The table below lists the change in volume per atom and distance to the site's neighbours of 13 point defects in crystals that contain zinc, all calculated with SevenNet-0 in SevenNet.

```
crystal     crystal structure                                         defect  change in volume (%)  mean distance to neighbours (Å)
ZnCd3HgSe5                 Cm                     Br-doped, cell of 40 atoms                 0.819                             2.93
ZnTe                      R3m  25% Cl, +2% biaxial strain in the (111) plane                -0.418                             2.83
YZn5                   P6/mmm                                       16.7% Lu                -0.347                             3.27
ZnPt5P                 P4/mmm                      S-doped, cell of 28 atoms                 0.195                             2.50
Zn2GeSnAs4                I-4                     Pb-doped, cell of 40 atoms                 0.875                             2.76
ZnHgTeSe                 P3m1                     Br-doped, cell of 36 atoms                -0.102                             3.01
ZnSe                 wurtzite                      B-doped, cell of 36 atoms                -2.406                             2.14
Mg5ZnO6                  P31m                                         20% Ga                 3.582                             1.92
ZnHgS2                   P3m1                                       11.1% Ga                -1.307                             2.33
Zn5Se2S3                  R3m                                       6.67% Ga                 0.644                             2.42
Zn5CdO6                  P3m1                      P-doped, cell of 48 atoms                 2.281                             2.27
Zn2Cd2TeS3               P3m1                     Sb-doped, cell of 32 atoms                -0.422                             2.71
RbZn4As3               P4/mmm                                         25% Ga                 1.756                             2.63
```

Of the crystals listed, Mg5ZnO6 with 20% Ga has the largest change in volume per atom, 3.582 %, and B-doped ZnSe the smallest, -2.406 %. If the crystals are sorted by distance to the site's neighbours, their change in volume per atom shows no clear pattern.